Crystals of space group Pmmm: calculated shear modulus, Debye temperature and mean nearest-neighbour distance

The shear modulus, Debye temperature and mean nearest-neighbour distance shown here for 14 crystals of space group Pmmm were not measured but calculated, with PBEsol as implemented in VASP. Unlike the other columns, the mean atomic mass was derived from the formula of each crystal rather than calculated.

| crystal | mean atomic mass (u) | shear modulus (GPa) | elastic Debye temperature (K) | mean nearest-neighbour distance (Å) |
|---|---|---|---|---|
| Pb4Te3Se | 161.3 | 28 | 189.54 | 3.1487 |
| SrCaAsCl | 59.5 | 27 | 299.64 | 2.8884 |
| CuAuPd4Sn2 | 115.5 | 37 | 233.88 | 2.7680 |
| Ta3Al5 | 84.7 | 78 | 390.84 | 2.7515 |
| PdIr | 149.3 | 131 | 377.00 | 2.6852 |
| FeNiPt2 | 126.2 | 105 | 361.26 | 2.6266 |
| CoNiMo2 | 77.4 | 124 | 498.79 | 2.5869 |
| TiCu2Mo | 67.7 | 60 | 375.47 | 2.5832 |
| AlCo2Pt | 85.0 | 86 | 395.59 | 2.5059 |
| FeNi2Pt | 92.1 | 89 | 384.39 | 2.4973 |
| Fe2CoNi | 57.3 | 76 | 442.94 | 2.4723 |
| FeCo2Pt | 92.2 | 101 | 409.61 | 2.4712 |
| FeNi5 | 58.2 | 106 | 514.64 | 2.4531 |
| HfTaB4 | 67.1 | 241 | 700.21 | 2.0086 |

A tendency was apparent for the Debye temperature to be lower in crystals whose mean nearest-neighbour distance was larger. A comparison of Ta3Al5 and TiCu2Mo gave a contrary result: Ta3Al5 had a larger mean nearest-neighbour distance (2.7515 Å, against 2.5832 Å for TiCu2Mo), but its Debye temperature was higher (390.84 K, against 375.47 K).